# A table of ionisation energy and band gap for films that contain oxygen

The 7 films that contain oxygen in the table were treated with BEEF-vdW in VASP 6.6.1, and their ionisation energy and band gap are given as calculated. All structures were first relaxed with HSE06 and then used for these calculations.

| crystal | crystal structure | film | ionisation energy (eV) | band gap (eV) |
|---|---|---|---|---|
| RbReO4(001) | I4_1/a | 9.7 Å | 7.86 | 4.47 |
| SnO2(110) | Pbcn | 7.3 Å | 7.58 | 1.58 |
| La2MgHfO6(11-20) | R-3 | 11.4 Å | 6.11 | 3.61 |
| AlCuO2(10-10) | P6_3/mmc | 12.3 Å | 5.09 | 1.52 |
| Ba3MoO6(010) | C2/m | 6.0 Å | 4.58 | 2.02 |
| LaBiTeO2(100) | I4mm | 8.1 Å | 4.13 | 1.39 |
| LaZnPO(100) | P4/nmm | 6.0 Å | 4.03 | 0.80 |

Among these crystals, the band gap is largest for RbReO4(001) (4.47 eV) and smallest for LaZnPO(100) (0.80 eV). Ordered by band gap, the crystals fall roughly into the same order of ionisation energy. La2MgHfO6(11-20) is an exception: its band gap is larger than that of SnO2(110) (3.61 eV against 1.58 eV), yet its ionisation energy is lower (6.11 eV against 7.58 eV).